SevenNet-l3i5+D3(BJ) calculations in SevenNet give the Young's modulus and mean nearest-neighbour distance of the 15 crystals that contain gallium listed here.

| crystal | Young's modulus (GPa) | mean nearest-neighbour distance (Å) |
|---|---|---|
| GaIn2Sb3 (Cc) | 37.12 | 2.709 |
| GaIn3Se3S (P3m1) | 31.35 | 2.581 |
| GaIn3Se3S (Cm) | 31.51 | 2.541 |
| Ga3In2SbAs4 (R3m) | 58.05 | 2.537 |
| Ga8Te3Se3S2 (Pm) | 28.42 | 2.459 |
| Ga3InS4 (P3m1) | 34.07 | 2.390 |
| LiGaSeS (I2_12_12_1) | 47.43 | 2.349 |
| GaCu2BSe4 (I-4) | 65.43 | 2.200 |
| YGaO3 (R32) | 164.64 | 2.077 |
| Y2AlGa3In2O12 (R3) | 180.85 | 2.029 |
| YGa2InO6 (P-3m1) | 182.05 | 2.007 |
| ScAl2GaN4 (P4mm) | 346.61 | 2.001 |
| ScGa2InO6 (P-3m1) | 198.41 | 1.989 |
| YAl2Ga2InN6 (C2) | 154.19 | 1.981 |
| Mg2AlGa3O8 (R-3m) | 199.95 | 1.958 |

At 2.709 Å, the mean nearest-neighbour distance of GaIn2Sb3 is the largest in the table. At 1.958 Å, that of Mg2AlGa3O8 is the smallest. The mean nearest-neighbour distance mostly falls as the Young's modulus rises: a higher Young's modulus tends to mean a smaller mean nearest-neighbour distance. Against this tendency, GaIn2Sb3 has a higher Young's modulus than Ga8Te3Se3S2 (37.12 GPa against 28.42 GPa) and yet a larger mean nearest-neighbour distance (2.709 Å against 2.459 Å).